This data set contains 16 crystals of three elements. For each, VASP with AM05 provides the calculated mean nearest-neighbour distance and density.

```json
[
  {"crystal": "Ru4GeSn3", "structure": "R3", "mean nearest-neighbour distance (Å)": 2.5570, "density (g/cm³)": 10.74},
  {"crystal": "GaInAs2", "structure": "P-4m2", "mean nearest-neighbour distance (Å)": 2.5182, "density (g/cm³)": 5.44},
  {"crystal": "ZnCdO2", "structure": "P3m1", "mean nearest-neighbour distance (Å)": 2.0226, "density (g/cm³)": 6.20},
  {"crystal": "ThPd2Si2", "structure": "I4/mmm", "mean nearest-neighbour distance (Å)": 2.5659, "density (g/cm³)": 9.58},
  {"crystal": "AlCuAu2", "structure": "I-4m2", "mean nearest-neighbour distance (Å)": 2.6853, "density (g/cm³)": 13.54},
  {"crystal": "ScNbSi4", "structure": "I4/mmm", "mean nearest-neighbour distance (Å)": 2.5811, "density (g/cm³)": 4.07},
  {"crystal": "Be4Se3O", "structure": "P-43m", "mean nearest-neighbour distance (Å)": 1.9376, "density (g/cm³)": 4.29},
  {"crystal": "HfWN2", "structure": "Cm", "mean nearest-neighbour distance (Å)": 2.1837, "density (g/cm³)": 15.20},
  {"crystal": "Ti2AlC", "structure": "R-3m", "mean nearest-neighbour distance (Å)": 2.2880, "density (g/cm³)": 4.09},
  {"crystal": "SrAg2Ge2", "structure": "I4/mmm", "mean nearest-neighbour distance (Å)": 2.7121, "density (g/cm³)": 7.13},
  {"crystal": "Sr3Ti2O7", "structure": "I4/mmm", "mean nearest-neighbour distance (Å)": 2.1084, "density (g/cm³)": 5.06},
  {"crystal": "W2MoN3", "structure": "P-6m2", "mean nearest-neighbour distance (Å)": 2.1553, "density (g/cm³)": 14.07},
  {"crystal": "Cd6SeS5", "structure": "P3m1", "mean nearest-neighbour distance (Å)": 2.5461, "density (g/cm³)": 4.93},
  {"crystal": "CoNiS2", "structure": "R-3m", "mean nearest-neighbour distance (Å)": 2.1216, "density (g/cm³)": 5.17},
  {"crystal": "Co2SiGe", "structure": "P4/mmm", "mean nearest-neighbour distance (Å)": 2.4013, "density (g/cm³)": 8.11},
  {"crystal": "Nb5VSn2", "structure": "P-4m2", "mean nearest-neighbour distance (Å)": 2.6726, "density (g/cm³)": 8.79}
]
```

The density ranges from 4.07 g/cm³ for ScNbSi4 to 15.20 g/cm³ for HfWN2. The density varies without any clear dependence on the mean nearest-neighbour distance. With mean nearest-neighbour distances of 2.5659 Å and 2.5461 Å, ThPd2Si2 and Cd6SeS5 are almost alike in this respect. Their densities, 9.58 g/cm³ and 4.93 g/cm³, are not.